### Crystals of space group P4mm: computed minimum optical phonon frequency and bulk modulus

The minimum optical phonon frequency and bulk modulus of 14 crystals of space group P4mm, calculated at the EAM level with LAMMPS, are listed in the table. Mean atomic masses were obtained from the formulae rather than from the calculations.

| crystal | mean atomic mass (u) | min. optical phonon at Γ (cm⁻¹) | bulk modulus (GPa) |
|---|---|---|---|
| Ni3Au5 | 145.1 | 41 | 150 |
| FeCo3Ni3Pt | 75.5 | 116 | 179 |
| Au5Pt3 | 196.3 | 25 | 181 |
| Fe3Cu5 | 60.7 | 119 | 130 |
| TaW2Mo | 161.1 | 117 | 261 |
| FeNi3Pd2 | 74.1 | 85 | 152 |
| Ni2PdPt | 104.7 | 96 | 190 |
| Fe2Co3Ag3 | 76.5 | 107 | 138 |
| Fe2Co3Cu2Pt7 | 127.2 | 30 | 217 |
| CoNi4Pd2Pt | 87.7 | 103 | 188 |
| Co3Au5 | 145.2 | 41 | 176 |
| Co2NiAg | 71.1 | 98 | 138 |
| NiCu2Ag | 73.4 | 91 | 113 |
| CoNiCu2 | 61.2 | 132 | 137 |

The bulk moduli range from 113 GPa for NiCu2Ag to 261 GPa for TaW2Mo. A broad positive correlation between bulk modulus and mean atomic mass is observed, with a higher bulk modulus mostly going together with a higher mean atomic mass. One counterexample is found in FeCo3Ni3Pt, whose bulk modulus is higher than that of Ni3Au5 (179 GPa against 150 GPa) while its mean atomic mass is lower (75.5 u against 145.1 u).